Debye temperature, Young's modulus and bulk modulus of crystals that contain nitrogen

The table covers 10 crystals that contain nitrogen. Their Debye temperature, Young's modulus and bulk modulus were not measured but calculated, using SevenNet-l3i5+D3(BJ) as implemented in SevenNet 0.13.0. No calculation was needed for the mean atomic mass, which followed from the formula.

| crystal | mean atomic mass (u) | elastic Debye temperature (K) | Young's modulus (GPa) | bulk modulus (GPa) |
|---|---|---|---|---|
| Si5PbN8 (R-3m) | 33 | 830.0 | 398.4 | 232.8 |
| Al5GaN6 (P31m) | 24 | 822.3 | 283.7 | 200.2 |
| YSc5In2N8 (R3m) | 41 | 635.0 | 275.6 | 191.9 |
| ScInN2 (C2/m) | 47 | 567.2 | 254.6 | 191.6 |
| Ge3Sn3N8 (Imm2) | 49 | 539.0 | 242.7 | 190.3 |
| ScBe2N2Cl (P-6m2) | 21 | 732.0 | 204.4 | 174.7 |
| Si4GeSnN8 (Pm) | 30 | 620.3 | 196.9 | 168.3 |
| GaIn3N4 (P-43m) | 59 | 394.4 | 147.9 | 141.8 |
| LiZnN (P2_1/c) | 29 | 435.0 | 95.9 | 78.9 |
| Ag2C2SN2O (Pm) | 39 | 161.0 | 15.8 | 15.9 |

Of all entries, Si5PbN8 had the highest Young's modulus, at 398.4 GPa, and Ag2C2SN2O the lowest, at 15.8 GPa. No crystal broke the pattern: the order by Young's modulus was the same as the order by bulk modulus.